In the table, 8 crystals of space group C2/m that contain tin are listed together with their lattice parameter c and mean nearest-neighbour distance, obtained from HISS calculations performed in the unnamed plane-wave code. The mean atomic mass listed for each crystal is fixed by its formula rather than computed.

| crystal | c (Å) | mean atomic mass (u) | mean nearest-neighbour distance (Å) |
|---|---|---|---|
| CoRu5Sn6 | 5.3850 | 106 | 2.658 |
| MnRu5Sn6 | 5.4059 | 106 | 2.677 |
| NiCuPd2Sn4 | 6.8449 | 101 | 2.596 |
| SnPb3S4 | 7.2461 | 109 | 2.932 |
| NiCuAg2Sn4 | 7.2592 | 102 | 2.613 |
| NiCuAu2Sn4 | 7.2770 | 124 | 2.606 |
| SnPb3Se4 | 7.4937 | 132 | 3.036 |
| SnPb3Te4 | 7.9184 | 156 | 3.207 |

The lattice parameters c roughly follow the mean atomic masses, with the larger lattice parameters c found mostly among the crystals of higher mean atomic mass. This does not hold for CoRu5Sn6 compared with NiCuPd2Sn4. With a higher mean atomic mass, 106 u versus 101 u, CoRu5Sn6 nonetheless has a smaller lattice parameter c, 5.3850 Å versus 6.8449 Å. The lattice parameters c range from 5.3850 Å for CoRu5Sn6 to 7.9184 Å for SnPb3Te4. A steady increase of the lattice parameter c is observed on going down the group in SnPb3S4 7.2461 Å, SnPb3Se4 7.4937 Å, SnPb3Te4 7.9184 Å.